For this table we took 10 crystals that contain titanium and ran r2SCAN0 calculations in VASP to get their band gaps. We did not relax the structures in these runs. That had been done beforehand with PBE. Mean atomic mass was taken straight from the formula rather than from the calculations.

| crystal | structure | mean atomic mass (u) | band gap (eV) |
|---|---|---|---|
| Sr2TiSnO6 | I4/m | 44 | 5.5 |
| Sr2TiSnO6 | Fm-3m | 44 | 5.8 |
| HfTi3O8 | P2 | 38 | 5.3 |
| TiO2 | Fd-3m | 27 | 5.9 |
| TiTaGaO6 | P4_2nm | 44 | 4.5 |
| ZrHf2TiO8 | C2/m | 52 | 5.1 |
| TiSiC2 | P-4m2 | 25 | 2.6 |
| ZrTiPb2O6 | R3m | 65 | 5.2 |
| ZrTi3S2O6 | C2/m | 33 | 2.0 |
| La2TiPbO6 | R-3 | 63 | 4.2 |

Looking down the band gap column, TiO2 came out on top with 5.9 eV, while ZrTi3S2O6 was at the other end with 2.0 eV. We looked for a link between mean atomic mass and band gap and, for these crystals, did not find a clear one.